For 9 crystals of three elements, I calculated the Poisson's ratio, Debye temperature and elastic constant C11 with PBEsol in VASP 6.6.1, and the results are in the table below.

| crystal | Poisson's ratio | elastic Debye temperature (K) | C11 (GPa) |
|---|---|---|---|
| NaLiCl2 (P4/mmm) | 0.2457 | 358.70 | 53.2 |
| NaTiAs (P4/nmm) | 0.3097 | 272.09 | 69.1 |
| KNbS3 (R3m) | 0.3495 | 280.79 | 98.4 |
| Cu3Ag3Sn2 (P-6m2) | 0.3577 | 251.73 | 145.9 |
| Y2Ni3S2 (R-3m) | 0.3001 | 348.18 | 148.2 |
| CdPtS2 (P4/mmm) | 0.3535 | 272.83 | 184.7 |
| TaAlPt2 (P4/mmm) | 0.3678 | 275.96 | 282.9 |
| Y2Sc3N5 (I4/mmm) | 0.1988 | 748.50 | 376.7 |
| Sc3ZrN4 (Pm-3m) | 0.1952 | 855.91 | 481.8 |

Looking at Debye temperature, Sc3ZrN4 comes out highest at 855.91 K and Cu3Ag3Sn2 lowest at 251.73 K. Broadly speaking, a crystal with a higher Debye temperature has a lower Poisson's ratio, but the pattern is not strict. Against this, TaAlPt2 has a higher Debye temperature than NaTiAs (275.96 K against 272.09 K), while its Poisson's ratio is higher: 0.3678 against 0.3097.